Maximum atomic spin moment and band gap on the k-point mesh in crystals of space group C2/c

The following table contains the maximum atomic spin moment and band gap on the k-point mesh of 8 crystals of space group C2/c. None of the values are measured. They were obtained from calculations with r2SCAN in VASP. Before these calculations, the structures had been relaxed with PBE+U. A gap below 0.1 eV counts as zero. The mean atomic mass needs no calculation, since it is determined by the formula of each crystal.

| crystal | max. spin moment of an atom (μB) | mean atomic mass (u) | gap on the k-point mesh (eV) |
|---|---|---|---|
| Ba3MnO4F | 3.54 | 61.1 | 1.27 |
| ScVBi2O6 | 1.82 | 61.0 | 0.56 |
| Ta2Zn2CoO8 | 2.71 | 52.3 | 1.62 |
| CsCoCuF5 | 2.77 | 43.8 | 0.47 |
| SrCr2Ga2O7 | 2.85 | 36.9 | 1.14 |
| Ca3LaVO6 | 1.77 | 36.9 | 0.00 |
| Li2V3WO8 | 1.86 | 34.2 | 0.00 |
| VMnFeO4 | 3.96 | 32.2 | 0.00 |

As a rule, though not without exceptions, the crystals whose band gap on the k-point mesh is larger are also those whose mean atomic mass is higher. Not every pair follows this rule. With 1.14 eV against 0.47 eV, SrCr2Ga2O7 has a larger band gap on the k-point mesh than CsCoCuF5, but its mean atomic mass is lower: 36.9 u compared with 43.8 u. Of the crystals listed, 4 contain vanadium. Their mean band gap on the k-point mesh is 0.14 eV, while the mean for all others is 1.12 eV.